## Calculated lattice parameter a and density for crystals of space group P-6m2 that contain selenium

In the following table, 20 crystals of space group P-6m2 that contain selenium are compared by their lattice parameter a and density. These values come from calculations with SevenNet-0 in SevenNet 0.13.0.

| crystal | a (Å) | density (g/cm³) |
|---|---|---|
| K2SeO | 4.847 | 2.56 |
| Ca2SeS | 4.952 | 2.58 |
| AlGaIn2Se6 | 4.282 | 5.23 |
| NiCu2Se3 | 3.985 | 5.86 |
| MgPbSeS | 3.971 | 5.94 |
| Cd2SeS | 3.976 | 6.17 |
| HgPb5Se2S4 | 5.133 | 6.19 |
| Ti4TeSe3 | 3.469 | 6.35 |
| Zn2TeSe | 3.915 | 6.37 |
| In4SeSO4 | 3.732 | 6.66 |
| Cd2TeSe | 4.192 | 6.68 |
| Ni2SeS | 3.483 | 6.74 |
| Cu2TeSe | 3.980 | 7.40 |
| Fe2TeSe | 3.986 | 7.61 |
| TaInSe2 | 3.447 | 7.77 |
| TaCdSe2 | 3.448 | 7.85 |
| ZrTaSe2 | 3.416 | 7.87 |
| Ni2TeSe | 3.858 | 7.89 |
| TaPbSe2 | 3.485 | 9.09 |
| Ta2SeC | 3.237 | 12.63 |

In most cases, a crystal with a higher density has a smaller lattice parameter a. Fe2TeSe and Ti4TeSe3 go against this tendency. Fe2TeSe has the higher density of the two (7.61 g/cm³ against 6.35 g/cm³), but its lattice parameter a (3.986 Å) is larger than that of Ti4TeSe3 (3.469 Å). The same kind of deviation appears for Cd2TeSe and MgPbSeS. The density of Cd2TeSe is higher (6.68 g/cm³ against 5.94 g/cm³), while its lattice parameter a, 4.192 Å, is larger than the value of 3.971 Å for MgPbSeS. For the crystals that contain tantalum, 5 in total, the mean density is 9.04 g/cm³. For the rest it is 6.02 g/cm³.